Crystals of two elements and their band gaps

Below are 12 crystals of two elements. We calculated their band gaps with LDA, using Quantum ESPRESSO. Before these calculations, the structures were relaxed with a different method, HSE06+D3. The mean atomic mass does not come from the calculations. You can get it from the formula alone.

```
crystal  structure  band gap (eV)  mean atomic mass (u)
HfSe2    CdI2 type          0.356                   112
Te2C          Pnma          0.993                    89
CF4           C2/c          9.064                    18
SnO           Cmce          1.315                    67
SO2           Aea2          2.850                    21
CS2           Pbcn          2.983                    25
ZrS3        P2_1/m          0.938                    47
ZrSe2    CdI2 type          0.252                    83
MoS2           R3m          0.911                    53
CO2           Pnma          6.383                    15
ZrS2     CdI2 type          0.866                    52
SnS2        P6_3mc          1.224                    61
```

ZrSe2 has the smallest band gap of all entries. CF4 has the largest band gap. As a rule, a larger band gap comes with a lower mean atomic mass. There may be exceptions. The trend is not strict. For Te2C the band gap is 0.993 eV, for ZrS2 it is 0.866 eV. So Te2C has the larger band gap. But the mean atomic mass of Te2C (89 u) is higher than that of ZrS2 (52 u). There is a further exception. SnO has a larger band gap than ZrS3, 1.315 eV against 0.938 eV. Its mean atomic mass, however, is higher. The values are 67 u for SnO and 47 u for ZrS3. Of the crystals listed, 4 contain carbon. Their band gap averages 4.856 eV, against 1.089 eV for the others. LDA tends to give band gaps that are too small compared with measurements.